The table below lists ionisation energy, minimum direct gap and electron affinity for 7 films that contain nitrogen, all calculated at the PBEsol level with Quantum ESPRESSO 7.5. As input, the calculations used structures previously relaxed with PBE.

```
crystal,crystal structure,film,ionisation energy (eV),minimum direct gap (eV),electron affinity (eV)
B2PN(11-20),R3m,8.7 Å,4.9,0.917,4.688
Sr2NF(11-20),–,"8 Å, F at the surface",2.4,0.610,1.842
BN(110),zinc blende,7.7 Å,6.6,2.980,4.276
YAl3N4(11-20),P3m1,8.2 Å,4.6,2.134,2.429
AlGaAsN(11-20),P3m1,7.2 Å,5.1,0.468,4.601
Al3B3SbN5(11-20),–,"9 Å, Sb at the surface",4.8,1.228,3.734
AlNO4(100),I-4,9.2 Å,7.3,2.810,4.599
```

At 4.688 eV, the electron affinity of B2PN(11-20) is the largest in the set, while Sr2NF(11-20) comes lowest with 1.842 eV. Crystals with a higher ionisation energy mostly have a larger electron affinity as well, though not in every case. For BN(110) and B2PN(11-20), things go the other way: BN(110) leads in ionisation energy with 6.6 eV against 4.9 eV, but its electron affinity is smaller, at 4.276 eV compared with 4.688 eV.